# Calculated mean nearest-neighbour distance, formation energy and lattice parameter c for crystals of space group Aem2 that contain germanium

For 10 crystals of space group Aem2 that contain germanium we computed the mean nearest-neighbour distance, formation energy and lattice parameter c with r2SCAN in VASP, and the results are collected in the table. Unlike the other columns, the mean atomic mass needs no calculation. It follows from the formula.

```
crystal       mean nearest-neighbour distance (Å)  formation energy (eV/atom)   c (Å)  mean atomic mass (u)
Cu2HgGeTe4                                   2.59                       -0.10  12.174                 113.8
Cd2GeSnAs4                                   2.52                       -0.14  11.927                  89.5
Ag2HgGeTe3Se                                 2.61                       -0.15  12.486                 118.8
W2Si3Ge                                      2.59                       -0.18   7.893                  87.4
Zn2GeSnAs4                                   2.45                       -0.22  11.538                  77.7
CuAgHgGeSe4                                  2.44                       -0.23  11.472                  95.1
ZnBeGeSnP4                                   2.30                       -0.24  10.902                  48.7
Mo2Si3Ge                                     2.59                       -0.35   7.910                  58.1
MgAg2GeSe4                                   2.47                       -0.46  11.877                  78.6
CdCu2GeS4                                    2.30                       -0.50  10.861                  55.0
```

The largest lattice parameter c belongs to Ag2HgGeTe3Se (12.486 Å), the smallest lattice parameter c to W2Si3Ge (7.893 Å). There is a tendency in the table: a higher mean atomic mass mostly comes with a larger lattice parameter c. Compare W2Si3Ge with ZnBeGeSnP4. Although W2Si3Ge has a higher mean atomic mass (87.4 u versus 48.7 u), its lattice parameter c is smaller (7.893 Å versus 10.902 Å). We see the same kind of deviation for CuAgHgGeSe4 relative to MgAg2GeSe4. Its mean atomic mass is higher (95.1 u, compared with 78.6 u for MgAg2GeSe4), and still its lattice parameter c is smaller, at 11.472 Å as opposed to 11.877 Å. The 3 crystals that contain mercury have a mean lattice parameter c of 12.044 Å, the others one of 10.415 Å.